# Results for point defects in crystals that contain oxygen: gap between filled and empty levels and maximum atomic spin moment

Listed below are 15 point defects in crystals that contain oxygen together with their gap between filled and empty levels and maximum atomic spin moment. These quantities were computed with LDA, and the calculations were run in SIESTA 5.4.2. Structural relaxation preceded these calculations and was performed with HSE06.

| crystal | crystal structure | defect | gap between filled and empty levels (eV) | max. spin moment of an atom (μB) |
|---|---|---|---|---|
| ZrO2 | P4_2/nmc | Re-doped, cell of 48 atoms | 0.000 | 0.73 |
| HfSiO4 | I4_1/amd | W-doped, cell of 48 atoms | 0.455 | 1.27 |
| Ba2In2O5 | Ima2 | P-doped, cell of 36 atoms | 0.185 | 0.60 |
| LiNbO3 | R3c | In-doped, cell of 40 atoms | 0.174 | 0.47 |
| CdSiSnO5 | C2/c | Cd vacancy, cell of 47 atoms | 0.049 | 0.69 |
| ScTaO4 | P2/c | 25% Ir | 0.000 | 1.00 |
| MgAl2O4 | Cmcm | P-doped, cell of 70 atoms | 0.714 | 0.53 |
| TaNO | C2/m | Ge-doped, cell of 36 atoms | 0.286 | 0.55 |
| Zr3GeO8 | I-42m | P-doped, cell of 24 atoms | 0.096 | 0.57 |
| CaSnO3 | R-3 | P-doped, cell of 40 atoms | 0.472 | 0.61 |
| Si2N2O | Cmc2_1 | Ir-doped, cell of 60 atoms | 0.415 | 0.52 |
| Li7TaO6 | R3 | Zn-doped, cell of 28 atoms | 0.113 | 0.29 |
| Sr4SnO6 | R-3c | Bi-doped, cell of 44 atoms | 0.090 | 0.16 |
| SiO2 | P4_12_12 | 6.25% C | 1.779 | 1.67 |
| CaTa4O11 | P6_322 | Hf-doped, cell of 32 atoms | 0.284 | 0.38 |

Taken as a group, the 4 crystals that contain silicon reach a mean gap between filled and empty levels of 0.674 eV. The mean for the rest of the table is 0.219 eV. The values given here reveal no systematic dependence of the gap between filled and empty levels on the maximum atomic spin moment.